# The substitution energy and maximum gap near the Fermi level of zinc-doped crystals

Using GPAW 26.7.0 and PBEsol, I worked out the substitution energy and maximum gap near the Fermi level of 8 zinc-doped crystals. The results are gathered in the table.

```
crystal,crystal structure,defect,substitution energy (eV),max. gap near the Fermi level (eV)
GaAl3As4,P-43m,"Zn-doped, cell of 32 atoms",0.843,1.22
AlSb,zinc blende,"Zn-doped, cell of 32 atoms",0.550,1.12
Al3InN4,P3m1,"Zn-doped, cell of 32 atoms",4.086,1.44
Al2Ga2SbAs3,Amm2,"Zn-doped, cell of 48 atoms",0.741,0.34
ScAl3In2N6,P3m1,"Zn-doped, cell of 36 atoms",0.708,0.78
CaMgSi2O6,C2/c,"Zn-doped, cell of 40 atoms",3.135,4.74
AlInO3,R3c,"Zn-doped, cell of 40 atoms",2.304,2.25
Al2SbAs,R3m,"Zn-doped, cell of 32 atoms",0.642,0.76
```

Zn-doped Al3InN4 has the highest substitution energy here (4.086 eV), while Zn-doped AlSb sits at the other end with 0.550 eV. Crystals with a higher substitution energy mostly turn out to have a larger maximum gap near the Fermi level as well. The rule does not hold for Zn-doped Al2Ga2SbAs3 compared with Zn-doped AlSb. Its substitution energy is higher (0.741 eV versus 0.550 eV), but its maximum gap near the Fermi level is smaller (0.34 eV versus 1.12 eV). Averaging the substitution energy gives 0.644 eV for the 3 crystals that contain antimony and 2.215 eV for all the others.

These are neutral defects, with energies counted for atoms exchanged with the pure elements.